### Exercise: comparing minimum optical phonon frequency and elastic constant C13 across crystals that contain sulfur

The following table collects the minimum optical phonon frequency and elastic constant C13 for 12 crystals that contain sulfur. Every entry comes from a calculation with optB88-vdW in SIESTA.

```
crystal     structure  min. optical phonon at Γ (cm⁻¹)  C13 (GPa)
PdPtS2            R3m                              119         39
ZrSeS            P3m1                              111         11
Mg5TeSe2S2      I-4m2                               49         40
Zn6Te2Se3S       P3m1                               26         40
GaInS2          P-6m2                               28         16
Al2SeS            R3m                               73         10
GaInS2            R3m                               51         13
CdHgS2           P3m1                               26         41
Li5AgSO2       P4/mmm                              103         36
Ga3InSe2S2       P3m1                               16         12
Mg3Se2S         I-4m2                               74         44
HfSeS            P3m1                              103         11
```

Plotting minimum optical phonon frequency against elastic constant C13 for this table would show a scatter without a clear trend. The 3 crystals that contain indium have a mean elastic constant C13 of 14 GPa. For the others, the mean is 30 GPa. Keep in mind that some of these crystals exist only on paper, and calculations of this kind cannot tell us whether all of them can be made.